**Computed values of density, formation energy, mean nearest-neighbour distance and density of states near the Fermi level for crystals that contain chromium**

The following table contains calculated density, formation energy, mean nearest-neighbour distance and density of states near the Fermi level for 10 crystals that contain chromium. The calculations used r2SCAN as implemented in VASP 6.6.1.

```
crystal	structure	density (g/cm³)	formation energy (eV/atom)	mean nearest-neighbour distance (Å)	DOS within 0.2 eV of the Fermi level (states/eV per atom)
Cr3Ge	P6_3/mmc	7.89	0.2487	2.450	0.751
Cr2AlN	P6_3/mmc	5.17	-0.3929	2.183	0.427
NbCrN2	P4/mmm	6.99	-0.8816	2.155	0.466
Cr3AlN	Pm-3m	5.96	-0.1562	2.058	0.947
Cr2FeRuN	P4/mmm	8.64	0.0991	2.022	1.128
Na2TiCrO6	P4/mmm	3.77	-2.1665	1.998	0.242
TiCr3N2	Imm2	6.46	-0.4935	1.976	0.598
Cr2Al2C3	C2/m	4.43	0.1516	1.970	0.486
CrTeO6	P4/mmm	4.58	-0.9541	1.825	0.234
CrSO6	P4/mmm	3.48	-0.6102	1.662	0.293
```

The table shows a tendency for the formation energy to rise with the density of states near the Fermi level. Contrary to this tendency, the formation energy of Cr3AlN (-0.1562 eV/atom) is lower than that of Cr2Al2C3 (0.1516 eV/atom), even though the density of states near the Fermi level of Cr3AlN (0.947 states/eV per atom) is higher than that of Cr2Al2C3 (0.486 states/eV per atom). Of the crystals listed, Cr3Ge has the highest formation energy (0.2487 eV/atom) and Na2TiCrO6 the lowest (-2.1665 eV/atom).